Point defects in crystals that contain barium, calculated maximum atomic spin moment and gap between filled and empty levels

This table gives 6 point defects in crystals that contain barium with their maximum atomic spin moment and gap between filled and empty levels, calculated in GPAW with LDA. Structures were relaxed beforehand with PBEsol.

\begin{tabular}{lrrrr}
\hline
crystal & crystal structure & defect & max. spin moment of an atom (μB) & gap between filled and empty levels (eV) \\
\hline
BaGaBH2O3 & P6\_3/m & 25\% Ge & 0.13 & 0.196 \\
BaCaGa4O8 & Imm2 & Ga vacancy, cell of 27 atoms & 0.38 & 0.175 \\
Ba4Ta2O9 & P6\_3/m & Ba vacancy (site 3 of 3), cell of 29 atoms & 0.13 & 0.026 \\
BaSr2Ti3O9 & P-3m1 & Ti vacancy (site 1 of 2), cell of 29 atoms & 0.36 & 0.000 \\
BaSrTi2O6 & I4mm & 16.7\% N & 0.26 & 0.000 \\
BaTiO3 & Amm2 & 25\% Cd & 0.01 & 0.000 \\
\hline
\end{tabular}

Crystals that contain titanium (3 of them) average 0.000 eV in gap between filled and empty levels. The others average 0.132 eV. Between maximum atomic spin moment and gap between filled and empty levels the table shows no evident link.